For 11 films that contain antimony, the electron affinity, ionisation energy and band gap were calculated with PBEsol. The calculations were performed with GPAW, and the results are collected in the table. All calculations were performed on structures previously relaxed with PBE.

```
crystal,crystal structure,film,electron affinity (eV),ionisation energy (eV),band gap (eV)
SrIn2SbP(11-20),P6_3mc,4.4 Å,3.258,3.77,0.52
BaCd2Sb2(10-11),P-3m1,11.2 Å,3.448,3.89,0.44
GaIn2Sb2As(010),Cm,9.0 Å,3.789,4.64,0.85
Ga5Bi2Sb3(110),–,"11 Å, Bi at the surface",3.894,4.18,0.29
GeSnSb2Te5(010),Cm,12.4 Å,3.902,4.48,0.58
Al2GaSb3(11-20),P3m1,8.8 Å,3.903,4.66,0.76
Ga3SbAsP(100),Imm2,8.2 Å,3.954,4.62,0.67
GaInSb2(11-20),R3m,9.1 Å,4.028,4.64,0.61
Al6Ga4Sb5As5(100),–,"8 Å, Sb at the surface",4.091,4.64,0.55
CuSbSe2(010),Pnma,10.1 Å,4.280,4.78,0.50
Bi2Sb2Te3Se3(010),Cm,6.3 Å,4.433,4.71,0.27
```

The electron affinity ranges from 3.258 eV for SrIn2SbP(11-20) to 4.433 eV for Bi2Sb2Te3Se3(010). Where the electron affinity is larger, the ionisation energy is mostly higher too. This trend is not followed by GeSnSb2Te5(010) and GaIn2Sb2As(010). For GeSnSb2Te5(010), the electron affinity is 3.902 eV and the ionisation energy is 4.48 eV, while for GaIn2Sb2As(010) they are 3.789 eV and 4.64 eV. Thus the electron affinity of GeSnSb2Te5(010) is larger, but its ionisation energy is lower. An additional case in which the trend is not obeyed is given by GaInSb2(11-20) and Al2GaSb3(11-20). Of the two, the larger electron affinity is found for GaInSb2(11-20), at 4.028 eV versus 3.903 eV, while the ionisation energy of GaInSb2(11-20) is lower, at 4.64 eV versus 4.66 eV. The mean electron affinity amounts to 3.692 eV for the 3 crystals that contain indium and to 3.988 eV for all other crystals in the table.